The calculations used HSE06 as implemented in VASP 6.6.1. They were carried out for 10 crystals of four elements. The table gives the resulting band gaps. Before these calculations, all structures were relaxed with PBE. The column of mean atomic mass was not calculated. It is derived from each formula.

| crystal | structure | mean atomic mass (u) | band gap (eV) |
|---|---|---|---|
| TiSiN2O | Cm | 24 | 3.395 |
| Zr2TiSiO8 | I-4m2 | 32 | 5.195 |
| Zr2SiGeO8 | I-4 | 34 | 5.758 |
| Sr3MgNb2O9 | P-3m1 | 41 | 4.194 |
| LuYV2O8 | I-4 | 41 | 4.079 |
| Al4SbAsP2 | Amm2 | 46 | 1.195 |
| HfTi2Sn3O9 | P4mm | 52 | 2.022 |
| Ga2In2As3P | R3m | 78 | 0.343 |
| Zn2CdHgSe4 | P-42m | 95 | 1.208 |
| PbBiClO2 | Cmcm | 97 | 3.104 |

Where the band gap is larger, the mean atomic mass is mostly lower. PbBiClO2 does not fit this pattern when set beside Al4SbAsP2. Its band gap is larger, 3.104 eV against 1.195 eV. Its mean atomic mass is higher, 97 u against 46 u. A further exception involves Zr2SiGeO8 and TiSiN2O. The band gap is 5.758 eV for Zr2SiGeO8 and 3.395 eV for TiSiN2O. So Zr2SiGeO8 has the larger band gap. Its mean atomic mass of 34 u is nevertheless higher than the 24 u of TiSiN2O. The 7 crystals that contain oxygen have a mean band gap of 3.964 eV. The others have a mean of 0.915 eV.

The results do not establish that all of these crystals can be made. Several may exist only on paper.